**Summary of density, mean nearest-neighbour distance and formation energy across crystals of two elements**

Entries: 11 crystals of two elements. Columns: density, mean nearest-neighbour distance and formation energy, as calculated with PBEsol in the unnamed plane-wave code.

```json
[
  {"crystal": "Cr3Sn", "structure": "P6_3/mmc", "density (g/cm³)": 8.3, "mean nearest-neighbour distance (Å)": 2.45, "formation energy (eV/atom)": 0.23},
  {"crystal": "SiSn", "structure": "zinc blende", "density (g/cm³)": 4.5, "mean nearest-neighbour distance (Å)": 2.60, "formation energy (eV/atom)": 0.14},
  {"crystal": "Zn3As2", "structure": "Pn-3m", "density (g/cm³)": 5.8, "mean nearest-neighbour distance (Å)": 2.53, "formation energy (eV/atom)": 0.07},
  {"crystal": "WSe3", "structure": "P4/ncc", "density (g/cm³)": 6.1, "mean nearest-neighbour distance (Å)": 2.34, "formation energy (eV/atom)": -0.05},
  {"crystal": "MoC", "structure": "NiAs type", "density (g/cm³)": 8.7, "mean nearest-neighbour distance (Å)": 2.19, "formation energy (eV/atom)": -0.07},
  {"crystal": "IrSn", "structure": "P6/mmm", "density (g/cm³)": 13.2, "mean nearest-neighbour distance (Å)": 2.72, "formation energy (eV/atom)": -0.16},
  {"crystal": "TiAl", "structure": "C2/m", "density (g/cm³)": 3.9, "mean nearest-neighbour distance (Å)": 2.74, "formation energy (eV/atom)": -0.36},
  {"crystal": "FeSe2", "structure": "Pnnm", "density (g/cm³)": 7.5, "mean nearest-neighbour distance (Å)": 2.33, "formation energy (eV/atom)": -0.47},
  {"crystal": "NiP2", "structure": "Pa-3", "density (g/cm³)": 5.1, "mean nearest-neighbour distance (Å)": 2.21, "formation energy (eV/atom)": -0.50},
  {"crystal": "ThPd3", "structure": "P6_3/mmc", "density (g/cm³)": 12.7, "mean nearest-neighbour distance (Å)": 2.86, "formation energy (eV/atom)": -0.94},
  {"crystal": "CO2", "structure": "P4_12_12", "density (g/cm³)": 3.2, "mean nearest-neighbour distance (Å)": 1.37, "formation energy (eV/atom)": -0.96}
]
```

No clear link between the mean nearest-neighbour distance and the formation energy is visible here. Averaged over the 3 crystals that contain tin, the formation energy is 0.07 eV/atom, against -0.41 eV/atom for the remaining ones. The formation energy ranges from -0.96 eV/atom for CO2 to 0.23 eV/atom for Cr3Sn.